For 9 point defects in crystals that contain platinum, the distance to the site's neighbours and change in volume per atom were calculated with r2SCAN in the unnamed code. The values are given below.

| crystal | crystal structure | defect | mean distance to neighbours (Å) | change in volume (%) |
|---|---|---|---|---|
| PtN2 | Pa-3 | Te-doped, cell of 24 atoms | 2.244 | 4.89 |
| MnPt5P | P4/mmm | Ag-doped, cell of 28 atoms | 2.580 | 0.65 |
| HgPt2Se3 | P-3m1 | Ga-doped, cell of 36 atoms | 2.537 | 0.81 |
| CoPtO2 | R-3m | 14.3% Ag | 2.100 | 0.97 |
| Pt2Si3 | P6_3/mmc | Fe-doped, cell of 30 atoms | 2.351 | -1.88 |
| ZrPtSn | half-Heusler | Ga-doped, cell of 48 atoms | 2.720 | -0.41 |
| Al2Pt | antifluorite | Zn-doped, cell of 24 atoms | 2.591 | 0.08 |
| MnPt3 | Cu3Au type | Bi-doped, cell of 32 atoms | 2.862 | 2.45 |
| Pt2Ge | P-62m | 5.56% Pd | 2.739 | -0.22 |

The distance to the site's neighbours of Bi-doped MnPt3, 2.862 Å, is the largest distance to the site's neighbours in the table. At the other end stands CoPtO2 with 14.3% Ag with 2.100 Å. In this set, the distance to the site's neighbours and the change in volume per atom appear unrelated.